For 6 films that contain lead, the table reports the density of states near the Fermi level, surface energy, work function and mean nearest-neighbour distance. All entries come from PBEsol calculations that we run in SIESTA 5.4.2.

| crystal | crystal structure | film | DOS within 0.2 eV of the Fermi level (states/eV per atom) | surface energy (J/m²) | work function (eV) | mean nearest-neighbour distance (Å) |
|---|---|---|---|---|---|---|
| GePb2C(11-20) | R3m | 8.2 Å | 0.35 | 0.1 | 3.724 | 2.3146 |
| RhPb(10-10) | P6/mmm | 16.4 Å | 0.55 | 1.3 | 3.872 | 2.7626 |
| PdPb2(101) | I4/mcm | 4.4 Å | 0.47 | 0.7 | 3.978 | 2.8005 |
| AuSn2Pb2(100) | Aea2 | 13.9 Å | 0.47 | 0.7 | 3.819 | 2.8534 |
| Sn4Pb(100) | I-4m2 | 7.0 Å | 0.41 | 0.5 | 3.972 | 2.9645 |
| InPb(010) | C2/m | 10.3 Å | 0.50 | 0.5 | 3.694 | 3.2558 |

A higher surface energy mostly goes with a higher density of states near the Fermi level in this set. PdPb2(101) and InPb(010) illustrate a departure: the surface energy is 0.7 J/m² for PdPb2(101) and 0.5 J/m² for InPb(010), but the density of states near the Fermi level of PdPb2(101) (0.47 states/eV per atom) is lower than that of InPb(010) (0.50 states/eV per atom).